### The bulk modulus, minimum optical phonon frequency, maximum zone-centre phonon frequency without LO shift and elastic constant C11 of crystals of space group P3m1 from calculation

We calculated the bulk modulus, minimum optical phonon frequency, maximum zone-centre phonon frequency without LO shift and elastic constant C11 of 9 crystals of space group P3m1 with PET-MAD-S 1.6 in UPET 0.3.1. The table collects the results.

\begin{tabular}{lrrrr}
\hline
crystal & bulk modulus (GPa) & min. optical phonon at Γ (cm⁻¹) & max. phonon at Γ, no LO shift (cm⁻¹) & C11 (GPa) \\
\hline
TaWMoP3 & 203 & 109.1 & 421.9 & 313.0 \\
HfNb2Mo3N6 & 295 & 85.4 & 552.2 & 457.4 \\
NbSi3Ge2C2 & 119 & 58.6 & 740.7 & 172.3 \\
AlGa3In2P6 & 74 & 40.2 & 452.0 & 131.6 \\
CdHgS2 & 57 & 29.3 & 288.1 & 77.9 \\
In6SbAs3P2 & 56 & 27.4 & 314.6 & 91.4 \\
AlGa2In3Sb6 & 46 & 25.8 & 316.1 & 81.5 \\
MgZn2Hg3S6 & 61 & 19.1 & 383.7 & 82.9 \\
Zn2Cd2HgSe5 & 51 & 14.1 & 230.2 & 74.2 \\
\hline
\end{tabular}

- The elastic constant C11 ranges from 74.2 GPa for Zn2Cd2HgSe5 to 457.4 GPa for HfNb2Mo3N6.
- Crystals with a higher elastic constant C11 tend to have a higher bulk modulus.
- Compared with CdHgS2, In6SbAs3P2 has the higher elastic constant C11 (91.4 GPa against 77.9 GPa), yet its bulk modulus is lower, at 56 GPa against 57 GPa.
- The 3 crystals that contain mercury have a mean elastic constant C11 of 78.3 GPa, the others one of 207.9 GPa.